Comparing crystals that contain oxygen by minimum direct gap and effective electron mass

Here we collect 12 crystals that contain oxygen and their minimum direct gap and effective electron mass. Every value was calculated with PBE, using CP2K 2026.2. The structures used here come from an earlier relaxation with PBEsol.

```
crystal    structure  minimum direct gap (eV)  electron mass (mₑ)
ScAlGa2O6         R3                    4.224               0.364
Ca3AsPO8         R3m                    4.295               0.527
ScAl2InO6      I-42m                    1.802               0.544
ZrHf3O8         C222                    4.354               0.620
Ca2TiSnO6     P4/mmm                    2.487               0.651
HfWO5         Pmn2_1                    1.086               0.741
LaLuAl2O6       Imm2                    4.482               0.778
La3ScO6           R3                    3.849               0.799
KRhO2           R-3m                    1.717               1.026
MgZr2O5         Cmcm                    4.590               1.477
Hf3TiO8        I-42m                    3.547               3.031
Zr2HfTiO8      I-42m                    3.549               3.037
```

Sorting by minimum direct gap does not bring the effective electron mass into any recognisable order. Zr2HfTiO8 comes out with the largest effective electron mass, at 3.037 mₑ, while ScAlGa2O6 has the smallest effective electron mass, at 0.364 mₑ.

Whether all of these crystals can be made is not something these calculations show, and a few of them exist only on paper.